**Crystals of space group P422: lattice parameter c and mean nearest-neighbour distance**

I ran MACE-MPA-0 calculations in MACE 0.3.16 on 15 crystals of space group P422 to get their lattice parameter c and mean nearest-neighbour distance. The table gives the results.

| crystal | c (Å) | mean nearest-neighbour distance (Å) |
|---|---|---|
| HfWTe8 | 6.797 | 2.86 |
| TiWTe8 | 6.665 | 2.84 |
| Mn2In8CuAu | 5.591 | 2.82 |
| Mn2ZnIn8Cu | 5.510 | 2.81 |
| Nb8FeCoSi2 | 5.111 | 2.58 |
| HfWSe8 | 6.480 | 2.58 |
| ZrHfTi2Se8 | 6.314 | 2.55 |
| CoNiW8Si2 | 4.831 | 2.47 |
| Ta8B3C | 5.024 | 2.45 |
| ZrHfTi2S8 | 6.012 | 2.41 |
| TaNbS8 | 6.178 | 2.30 |
| HfTi2MoO8 | 4.931 | 1.95 |
| HfTi2VO8 | 4.871 | 1.94 |
| ZrHfTi2O8 | 4.926 | 1.94 |
| ZrHfGe2O8 | 4.782 | 1.88 |

In this set the mean nearest-neighbour distance is smallest for ZrHfGe2O8 (1.88 Å) and largest for HfWTe8 (2.86 Å). I see the mean nearest-neighbour distance and the lattice parameter c rising together in most cases: a crystal with a larger mean nearest-neighbour distance usually has a larger lattice parameter c. Nb8FeCoSi2 does not fit this: its mean nearest-neighbour distance is larger than that of TaNbS8 (2.58 Å against 2.30 Å), yet its lattice parameter c is smaller (5.111 Å against 6.178 Å). Along ZrHfTi2O8 1.94 Å, ZrHfTi2S8 2.41 Å, ZrHfTi2Se8 2.55 Å, each step down the group raises the mean nearest-neighbour distance.